The table below lists the maximum shift of a host atom and density of states near the Fermi level of 20 point defects in crystals that contain tantalum. I calculated all values with r2SCAN in the unnamed code.

```
crystal      crystal structure                                                           defect  max. shift of a host atom (Å)  DOS within 0.4 eV of the Fermi level (states/eV per atom)
HfTa2Si6                  C222                                     Ta vacancy, cell of 35 atoms                            0.1                                                       0.27
TaNb2C3                   P2/m                                     Ta vacancy, cell of 23 atoms                            0.1                                                       0.30
Zr5TaGe4                  P4/m                       Zr vacancy (6-fold site), cell of 29 atoms                            0.1                                                       0.60
HfTaNbC3                  I4mm                                 C interstitial, cell of 31 atoms                            0.4                                                       0.27
TaNb3N4                   Imm2                       Nb vacancy (site 2 of 2), cell of 31 atoms                            0.1                                                       0.23
TaWMo                     I4mm                                 H interstitial, cell of 28 atoms                            0.1                                                       0.37
TaNb2VC3                   R3m                       Nb vacancy (3-fold site), cell of 27 atoms                            0.1                                                       0.44
Ta3WMo2                   Amm2  W-on-Ta antisite (next to 4 Mo, 6 Ta and 4 W), cell of 24 atoms                            0.0                                                       0.62
Ta2Ag                     Cmmm                              Ta-on-Ag antisite, cell of 36 atoms                            0.1                                                       0.84
TaRe                      Cmmm                                     Ta vacancy, cell of 31 atoms                            0.1                                                       0.53
Ta2VN3                      P3                        V vacancy (3-fold site), cell of 35 atoms                            0.1                                                       0.24
Ti3Ta3Al2C4              P-3m1                                Ti interstitial, cell of 49 atoms                            1.8                                                       0.33
TaNbAl6                   Cmmm                Ta-on-Al antisite (site 2 of 3), cell of 32 atoms                            0.0                                                       0.23
Zr2TaNb5N5                Pmm2                        N vacancy (site 4 of 5), cell of 25 atoms                            0.1                                                       0.57
TaWN2                     Pmm2                                 H interstitial, cell of 25 atoms                            0.1                                                       0.38
Ba2NaTa3O9               P-3m1                                Ta interstitial, cell of 31 atoms                            1.0                                                       0.22
Ta2VB6                    R-3m                               Ta-on-V antisite, cell of 36 atoms                            0.0                                                       0.36
Ta2CN                     P3m1               Ta vacancy (next to 3 C and 1 N), cell of 35 atoms                            0.6                                                       0.38
Ta8W                    I4/mmm                                 N interstitial, cell of 28 atoms                            0.4                                                       0.98
ZrTa2Nb3N6                  Cm                Zr-on-Ta antisite (site 1 of 2), cell of 36 atoms                            0.1                                                       0.29
```

Sorting the crystals by density of states near the Fermi level does not bring their maximum shift of a host atom into any recognisable order. The density of states near the Fermi level ranges from 0.22 states/eV per atom for the Ta interstitial in Ba2NaTa3O9 up to 0.98 states/eV per atom for the N interstitial in Ta8W.